Properties of crystals of space group I-4: mean nearest-neighbour distance and effective hole mass

This table collects calculated mean nearest-neighbour distance and effective hole mass for 10 crystals of space group I-4. All values come from SCAN calculations carried out in VASP.

| crystal | mean nearest-neighbour distance (Å) | hole mass (mₑ) |
|---|---|---|
| BaWMoPbO8 | 1.93 | 2.8 |
| Sc2AlGaN4 | 1.96 | 2.6 |
| ZrHfTiGeO8 | 1.87 | 2.1 |
| YScGa2N4 | 2.03 | 1.9 |
| ZrHf2TiO8 | 1.96 | 1.6 |
| YGa2InN4 | 2.03 | 1.3 |
| Y2AlGaN4 | 2.01 | 1.2 |
| NaGa2AgTe4 | 2.69 | 0.3 |
| GaInHgTe4 | 2.69 | 0.2 |
| AlGaCuAgTe4 | 2.60 | 0.1 |

The effective hole mass and the mean nearest-neighbour distance broadly move in opposite directions: where the former is larger, the latter is usually smaller. The tendency does not hold for YScGa2N4 and Y2AlGaN4. With an effective hole mass of 1.9 mₑ, YScGa2N4 exceeds Y2AlGaN4 (1.2 mₑ), while its mean nearest-neighbour distance of 2.03 Å is larger than the 2.01 Å of Y2AlGaN4.